# Comparing crystals of three elements by band gap and effective electron mass

None of the numbers below were measured. The band gap and effective electron mass of these 19 crystals of three elements were calculated with r2SCAN in VASP. The crystal structures were relaxed beforehand with PBEsol, a different method from the one used for these values.

| crystal | structure | band gap (eV) | electron mass (mₑ) |
|---|---|---|---|
| In6AsP5 | C222 | 0.95 | 0.07 |
| InBN2 | P-4m2 | 1.12 | 0.19 |
| Ge2SnN4 | Pm | 1.54 | 0.20 |
| GaB3P4 | P-43m | 0.56 | 0.25 |
| ScInN2 | Pmma | 1.38 | 0.26 |
| SnPbO3 | P4mm | 1.91 | 0.28 |
| B3Sb2As | Imm2 | 0.82 | 0.29 |
| CaCdO2 | P-4m2 | 1.77 | 0.33 |
| ScGa3O6 | R-3 | 4.16 | 0.36 |
| Mg3Al2O6 | R3m | 4.41 | 0.37 |
| Al3InO6 | R3 | 4.43 | 0.39 |
| ZnAl2S4 | spinel | 2.91 | 0.39 |
| Al2CdS4 | spinel | 3.02 | 0.43 |
| Mg3Hf2O7 | Cmc2_1 | 5.32 | 0.45 |
| GaBO3 | R-3c | 4.98 | 0.56 |
| KClO4 | I4_1/a | 6.18 | 0.61 |
| LaGdO3 | P3m1 | 4.25 | 0.89 |
| CaCr2O4 | spinel | 2.12 | 1.03 |
| Nb2PbO6 | P-31m | 2.34 | 1.07 |

No crystal in the table exceeds the effective electron mass of Nb2PbO6, at 1.07 mₑ, and none falls below that of In6AsP5, at 0.07 mₑ. Look down the table and a trend appears: crystals whose effective electron mass is larger usually have a band gap that is larger. The trend does not hold for CaCr2O4 and Al3InO6. With 1.03 mₑ against 0.39 mₑ, CaCr2O4 is the one whose effective electron mass is larger, but its band gap is smaller (2.12 eV against 4.43 eV). Split the table in two. The 11 crystals that contain oxygen average 0.58 mₑ in effective electron mass, the others 0.26 mₑ.